A table of crystals that contain hydrogen and their shear modulus and bulk modulus

Below are calculated shear modulus and bulk modulus for 6 crystals that contain hydrogen. The calculations used PBE and ran in VASP 6.6.1. The mean atomic mass is simply worked out from the chemical formula, not from the calculations.

| crystal | structure | mean atomic mass (u) | shear modulus (GPa) | bulk modulus (GPa) |
|---|---|---|---|---|
| LuH2Cl | P6/mmm | 53.11 | 29 | 61.4 |
| LiNiH2 | P4/mmm | 16.91 | 65 | 107.5 |
| CaH2 | fluorite | 14.03 | 32 | 43.7 |
| Al3GaH12 | R-3m | 10.17 | 31 | 33.3 |
| Na3LiH4 | Pm-3m | 9.99 | 22 | 25.7 |
| AlH3 | Fd-3m | 7.50 | 32 | 34.0 |

At the top for bulk modulus stands LiNiH2, with 107.5 GPa. At the bottom stands Na3LiH4, with 25.7 GPa. In most cases, the crystal with the higher bulk modulus also has the higher mean atomic mass. LiNiH2 and LuH2Cl go against the trend. The bulk modulus is 107.5 GPa for LiNiH2 and 61.4 GPa for LuH2Cl. But the mean atomic mass is 16.91 u for LiNiH2 and 53.11 u for LuH2Cl, so it is lower for LiNiH2.